Calculated density of states near the Fermi level, change in volume per atom and distance to the site's neighbours of point defects in crystals that contain calcium

The table below lists the density of states near the Fermi level, change in volume per atom and distance to the site's neighbours of 7 point defects in crystals that contain calcium, calculated with PBE in VASP.

| crystal | crystal structure | defect | DOS within 0.4 eV of the Fermi level (states/eV per atom) | change in volume (%) | mean distance to neighbours (Å) |
|---|---|---|---|---|---|
| Ca2LiMg | Heusler | Sr-doped, cell of 32 atoms | 0.9 | 1.094 | 3.524 |
| CaAl2InAs | P3m1 | Pb-doped, cell of 30 atoms | 0.4 | 2.587 | 2.934 |
| CaZn2Sb2 | P-3m1 | Ga-doped, cell of 30 atoms | 0.1 | 0.675 | 2.780 |
| Ca2P | R-3m | 25% O, −1% biaxial strain in the (0001) plane | 0.5 | -5.242 | 2.588 |
| Ca2ZnSi2Ge | Pmm2 | Al-doped, cell of 24 atoms | 0.4 | 0.517 | 2.418 |
| CaTa2PbO6 | I-42m | 16.7% N | 0.2 | -0.692 | 1.995 |
| CaGaN | P4/nmm | 25% Zn | 0.2 | -0.209 | 1.897 |

Crystals with a larger change in volume per atom mostly have a larger distance to the site's neighbours as well. This does not hold for CaGaN with 25% Zn and Ca2P with 25% O. The change in volume per atom of CaGaN with 25% Zn is larger (-0.209 % against -5.242 %), while its distance to the site's neighbours is smaller (1.897 Å against 2.588 Å). For distance to the site's neighbours, the extremes are Sr-doped Ca2LiMg with 3.524 Å and CaGaN with 25% Zn with 1.897 Å.